**Computed density of states near the Fermi level, mean nearest-neighbour distance and formation energy of crystals of space group P2/m**

For 8 crystals of space group P2/m, the table gives the density of states near the Fermi level, mean nearest-neighbour distance and formation energy as calculated with PBE. The calculations were run in VASP 6.6.1. The mean atomic mass is given by the formula alone, so it is not a calculated result.

| crystal | mean atomic mass (u) | DOS within 0.2 eV of the Fermi level (states/eV per atom) | mean nearest-neighbour distance (Å) | formation energy (eV/atom) |
|---|---|---|---|---|
| TaVW2 | 149.9 | 0.83 | 2.7139 | -0.05 |
| RuW3 | 163.1 | 0.88 | 2.7060 | 0.14 |
| Ni4Hg3Sn3 | 119.3 | 0.50 | 2.6589 | -0.01 |
| Zn3Pt4Sn3 | 133.3 | 0.28 | 2.6343 | -0.42 |
| CoCu2Ag | 73.5 | 0.84 | 2.6209 | 0.27 |
| Co3CuTe4 | 93.8 | 0.75 | 2.6109 | -0.05 |
| Ti2MnMo | 61.7 | 1.21 | 2.5641 | -0.05 |
| Li2ScTaS4 | 46.0 | 0.36 | 2.5429 | -1.41 |

There is a general tendency for the mean nearest-neighbour distance and the mean atomic mass to rise together, though not in every case. TaVW2 and RuW3 go against this. The mean nearest-neighbour distance of TaVW2 is larger (2.7139 Å against 2.7060 Å), but its mean atomic mass is lower than that of RuW3 (149.9 u against 163.1 u). The mean nearest-neighbour distance ranges from 2.5429 Å for Li2ScTaS4 to 2.7139 Å for TaVW2.